# A table of distance to the site's neighbours and change in volume per atom for point defects in crystals that contain nitrogen

The table below lists the distance to the site's neighbours and change in volume per atom of 11 point defects in crystals that contain nitrogen, all calculated with PBE in VASP.

| crystal | crystal structure | defect | mean distance to neighbours (Å) | change in volume (%) |
|---|---|---|---|---|
| VN | WC type | 5.56% C | 2.0688 | 0.4 |
| AlN | wurtzite | In-doped, cell of 48 atoms | 2.1214 | 1.8 |
| V2CN | P4/mmm | Ta-doped, cell of 32 atoms | 2.1286 | 2.0 |
| ZnSiN2 | Cm | 25% Au, +3% biaxial strain in the (11-20) plane | 2.2012 | -0.2 |
| HfTi2N3 | P-3m1 | B-doped, cell of 24 atoms | 2.2127 | 1.5 |
| ZrHf3N4 | Pm-3m | Ta-doped, cell of 32 atoms | 2.2415 | -0.8 |
| VWN2 | Pmm2 | 12.5% Sn | 2.2936 | 1.9 |
| WMoN2 | Pmm2 | 6.25% S | 2.3464 | 2.8 |
| ScN | rock salt | Si-doped, cell of 32 atoms | 2.4565 | 4.3 |
| GaInN2 | Pmn2_1 | 25% S | 2.4653 | 19.3 |
| ScGaN2 | R-3m | 7.14% Si | 2.5512 | 7.5 |

Broadly speaking, where the distance to the site's neighbours is larger, the change in volume per atom is larger as well. Compare Ta-doped ZrHf3N4 with In-doped AlN. Although Ta-doped ZrHf3N4 has the larger distance to the site's neighbours of the two (2.2415 Å and 2.1214 Å), its change in volume per atom of -0.8 % is smaller than the 1.8 % of In-doped AlN. Splitting the table in two is useful here: the 3 crystals that contain vanadium average 2.1637 Å in distance to the site's neighbours, and the others average 2.3245 Å. Si-doped ScN and GaInN2 with 25% S have nearly the same distance to the site's neighbours (2.4565 Å and 2.4653 Å), but their change in volume per atom differs clearly: 4.3 % against 19.3 %.